This entry collects density of states near the Fermi level and work function of 6 films with (110) faces that contain niobium, each obtained with PBEsol in Quantum ESPRESSO 7.5. Structures used here come from an earlier relaxation with PBE.

| crystal | crystal structure | film | DOS within 0.2 eV of the Fermi level (states/eV per atom) | work function (eV) |
|---|---|---|---|---|
| TiTaNbC3(110) | I4mm | 8.9 Å | 0.26 | 3.8 |
| TaNbV3(110) | – | 8 Å, Nb at the surface | 1.34 | 4.1 |
| Nb3Ni2(110) | – | 12 Å, Ni at the surface | 1.27 | 4.2 |
| Nb(110) | bcc | 4.7 Å | 1.39 | 4.5 |
| NbAlCo2(110) | P4/mmm | 7.9 Å | 1.11 | 4.5 |
| NbMo(110) | CsCl type | 13.7 Å | 0.82 | 4.6 |

No clear link between work function and density of states near the Fermi level appears among these crystals. The work function ranges from 3.8 eV for TiTaNbC3(110) to 4.6 eV for NbMo(110).